This table presents the degree of spin polarisation near the Fermi level and maximum atomic spin moment of 10 crystals that contain platinum. The values were computed with AM05 using SIESTA 5.4.2. All calculations start from geometries that had been relaxed with PBEsol.

| crystal | structure | degree of spin polarisation (%) | max. spin moment of an atom (μB) |
|---|---|---|---|
| Mn2Ni5Pt | P4/mmm | 16.1 | 3.25 |
| FePt | R-3m | 50.4 | 2.83 |
| Fe3Ni4Pt | Pmmm | 57.1 | 2.79 |
| Fe3Co4Pt | P4/mmm | 57.6 | 2.73 |
| FeCo2Pt | Pmm2 | 55.0 | 2.73 |
| MnPd2Pt2Ru3 | Pmmm | 19.6 | 1.93 |
| ZnCo3PdPt3 | P4mm | 64.5 | 1.85 |
| Co2Ni5Pt | P4/mmm | 75.3 | 1.74 |
| Co2NiPt | I4/mmm | 68.6 | 1.69 |
| NiPt | WC type | 74.8 | 0.80 |

The maximum atomic spin moment ranges from 0.80 μB for NiPt to 3.25 μB for Mn2Ni5Pt. A higher degree of spin polarisation near the Fermi level is usually accompanied by a smaller maximum atomic spin moment in this table. An exception is Fe3Ni4Pt compared with MnPd2Pt2Ru3. Its degree of spin polarisation near the Fermi level is higher: 57.1 % versus 19.6 %. Its maximum atomic spin moment is larger: 2.79 μB versus 1.93 μB. For the 4 crystals that contain iron, the maximum atomic spin moment averages 2.77 μB. The other crystals have a mean value of 1.88 μB.